What follows are the calculated work function and density of states near the Fermi level of 19 films with (100) faces. The method was r2SCAN+SOC, and the program was the unnamed code. Before these calculations, the structures had already been relaxed with r2SCAN.

| crystal | crystal structure | film | work function (eV) | DOS within 0.2 eV of the Fermi level (states/eV per atom) |
|---|---|---|---|---|
| Cu2SnTe3(100) | Imm2 | 6.5 Å | 4.90 | 0.334 |
| SrZnAu5(100) | I-4m2 | 3.6 Å | 4.87 | 0.353 |
| WP2(100) | C2/m | 11.1 Å | 4.77 | 0.397 |
| Rh2Ru5(100) | C2/m | 8.8 Å | 4.76 | 1.211 |
| TiTaSi4(100) | Amm2 | 3.5 Å | 4.72 | 0.734 |
| Ag2Mo3(100) | C2/m | 6.8 Å | 4.40 | 0.956 |
| TaW2Si6(100) | C2/m | 15.8 Å | 4.39 | 0.380 |
| ThPt2Si2(100) | P4/nmm | 4.3 Å | 4.33 | 0.713 |
| W2MoSi4Ge2(100) | Fmm2 | 6.9 Å | 4.33 | 0.641 |
| ThCu2Si2(100) | P4/nmm | 6.1 Å | 4.07 | 0.611 |
| Nb2Mo3(100) | C2/m | 13.0 Å | 4.00 | 0.713 |
| InSnBi(100) | I4mm | 3.6 Å | 3.98 | 0.568 |
| In(100) | I4/mmm | 16.8 Å | 3.97 | 0.379 |
| Ta8Pt(100) | I4/mmm | 19.2 Å | 3.95 | 0.844 |
| WMo8(100) | I4/mmm | 9.4 Å | 3.76 | 0.934 |
| Nb5W2(100) | I4/mmm | 8.0 Å | 3.75 | 0.925 |
| TiWO4(100) | I-4m2 | 7.8 Å | 3.65 | 0.148 |
| Zr2Sb(100) | I4/mmm | 6.1 Å | 3.55 | 1.318 |
| BaSi(100) | Cmcm | 9.9 Å | 2.75 | 0.626 |

In this table, the density of states near the Fermi level and the work function show no clear relation. The work function spans a range from 2.75 eV for BaSi(100) to 4.90 eV for Cu2SnTe3(100).